## Band gap, ionisation energy, mean nearest-neighbour distance and surface energy across a set of films with (110) faces

I ran r2SCAN calculations in the unnamed code for 12 films with (110) faces, and the table gives the resulting band gap, ionisation energy, mean nearest-neighbour distance and surface energy.

| crystal | crystal structure | film | band gap (eV) | ionisation energy (eV) | mean nearest-neighbour distance (Å) | surface energy (J/m²) |
|---|---|---|---|---|---|---|
| MgVO3(110) | Cmcm | 9.3 Å | 1.371 | 4.5 | 1.779 | 1.29 |
| HfO2(110) | P4_2/mnm | 6.9 Å | 4.548 | 7.8 | 1.987 | 0.99 |
| LaTaO4(110) | Cmc2_1 | 3.8 Å | 4.791 | 6.2 | 1.957 | 0.83 |
| InP(110) | zinc blende | 16.6 Å | 1.343 | 5.4 | 2.540 | 0.72 |
| ZnCdO2(110) | P4/mmm | 4.5 Å | 0.428 | 4.8 | 2.135 | 0.65 |
| In2AsP(110) | I-42d | 12.9 Å | 1.149 | 5.2 | 2.563 | 0.65 |
| InAs(110) | zinc blende | 6.6 Å | 0.738 | 5.1 | 2.633 | 0.61 |
| In2SbAs(110) | I-42d | 11.2 Å | 0.911 | 4.9 | 2.684 | 0.51 |
| GaAlSb2(110) | I-42d | 4.3 Å | 1.477 | 5.2 | 2.608 | 0.50 |
| Cu2SiS3(110) | Cmc2_1 | 10.9 Å | 1.414 | 5.5 | 2.149 | 0.45 |
| CdSe(110) | zinc blende | 6.6 Å | 1.875 | 5.9 | 2.604 | 0.39 |
| K2O(110) | antifluorite | 4.5 Å | 1.210 | 2.3 | 2.560 | 0.33 |

LaTaO4(110) had the largest band gap in the table (4.791 eV), and ZnCdO2(110) had the smallest band gap (0.428 eV). Crystals with a larger band gap mostly had a higher ionisation energy as well. MgVO3(110) and In2AsP(110) did not fit this. The band gap of MgVO3(110) was larger (1.371 eV against 1.149 eV), but its ionisation energy was lower, 4.5 eV against 5.2 eV.